Calculations with vdW-DF-cx in SIESTA give the effective electron mass, formation energy, density and band gap for each of the 6 crystals of space group Immm in the table.

| crystal | electron mass (mₑ) | formation energy (eV/atom) | density (g/cm³) | band gap (eV) |
|---|---|---|---|---|
| Mg5Zn2Se7 | 0.377 | -1.109 | 4.6 | 0.42 |
| Ge2PbTe3 | 0.105 | -0.205 | 6.9 | 0.55 |
| HfGeSn2O8 | 0.222 | -2.223 | 7.1 | 0.97 |
| Mg5Zn2S7 | 0.450 | -1.371 | 3.2 | 0.99 |
| Mg5Zn2O7 | 0.299 | -2.542 | 4.5 | 2.56 |
| Cs3BrCl2 | 0.389 | -2.308 | 3.5 | 4.72 |

No crystal in the table has a band gap above that of Cs3BrCl2, which is 4.72 eV, and none has one below that of Mg5Zn2Se7, which is 0.42 eV. The formation energy mostly runs against the band gap: crystals with a larger band gap generally show a lower formation energy. The trend does not hold for Ge2PbTe3 and Mg5Zn2Se7. Although Ge2PbTe3 has the larger band gap, 0.55 eV compared with 0.42 eV, its formation energy of -0.205 eV/atom is higher than that of Mg5Zn2Se7, -1.109 eV/atom. Going down the group in the series Mg5Zn2O7 2.56 eV, Mg5Zn2S7 0.99 eV, Mg5Zn2Se7 0.42 eV, the band gap falls without interruption.